Summary of volume per atom and band gap for crystals of space group Immm that contain oxygen

This table holds calculated volume per atom and band gap for 9 crystals of space group Immm that contain oxygen, obtained with LAK in VASP 6.6.1.

```json
[
  {"crystal": "CuBiO2", "volume per atom (Å³)": 17.36, "band gap (eV)": 1.0},
  {"crystal": "Sr2PdO3", "volume per atom (Å³)": 15.66, "band gap (eV)": 0.7},
  {"crystal": "Ca2PdO3", "volume per atom (Å³)": 13.63, "band gap (eV)": 0.6},
  {"crystal": "HfSiSn2O8", "volume per atom (Å³)": 11.27, "band gap (eV)": 3.0},
  {"crystal": "Zr2NbO6", "volume per atom (Å³)": 11.17, "band gap (eV)": 0.0},
  {"crystal": "Li2PdO2", "volume per atom (Å³)": 10.72, "band gap (eV)": 1.7},
  {"crystal": "ZrHfSi2O8", "volume per atom (Å³)": 10.32, "band gap (eV)": 2.3},
  {"crystal": "HfSi2SnO8", "volume per atom (Å³)": 10.08, "band gap (eV)": 3.6},
  {"crystal": "Si3SnO8", "volume per atom (Å³)": 8.97, "band gap (eV)": 4.7}
]
```

A larger band gap tended to go with a smaller volume per atom. This did not hold for CuBiO2 and Zr2NbO6. CuBiO2 had a larger band gap (1.0 eV, against 0.0 eV for Zr2NbO6), and yet its volume per atom was larger: 17.36 Å³ against 11.17 Å³. A further exception appeared when HfSiSn2O8 was compared with Li2PdO2. Despite the larger band gap of HfSiSn2O8 (3.0 eV, against 1.7 eV for Li2PdO2), the volume per atom of HfSiSn2O8 came out larger: 11.27 Å³ for HfSiSn2O8 and 10.72 Å³ for Li2PdO2.